For 13 films that contain molybdenum, we calculate the density of states near the Fermi level and work function with PBE, running the calculations in GPAW 26.7.0, and collect the results in the table below.

| crystal | crystal structure | film | DOS within 0.2 eV of the Fermi level (states/eV per atom) | work function (eV) |
|---|---|---|---|---|
| Rh2Mo(11-20) | – | 8 Å, Mo at the surface | 1.774 | 4.00 |
| TiMoSi2(100) | Pmn2_1 | 5.9 Å | 0.771 | 4.42 |
| Ta2Mo(001) | Fmmm | 20.4 Å | 0.963 | 4.69 |
| TiMo(001) | P2_1/m | 20.2 Å | 1.267 | 3.41 |
| W3Mo(010) | Immm | 6.8 Å | 0.912 | 4.78 |
| WMoN2(100) | Pnnm | 7.4 Å | 0.430 | 4.55 |
| MoC(10-10) | – | 10 Å, C at the surface | 0.412 | 4.44 |
| MoSi2(110) | I4/mmm | 11.4 Å | 0.387 | 4.16 |
| MoGe(10-10) | P6/mmm | 10.9 Å | 0.597 | 4.23 |
| W3Mo2(100) | – | 13 Å, W at the surface | 0.769 | 4.34 |
| NbWMo(010) | – | 9 Å, Mo at the surface | 0.864 | 4.52 |
| MoGe2(110) | I4/mmm | 11.8 Å | 0.687 | 4.26 |
| NiMo(001) | – | 11 Å, Mo at the surface | 1.589 | 4.21 |

Between MoSi2(110), at 0.387 states/eV per atom, and Rh2Mo(11-20), at 1.774 states/eV per atom, lie the densities of states near the Fermi level of all the other crystals. In these crystals, the work function does not follow the density of states near the Fermi level in any clear way.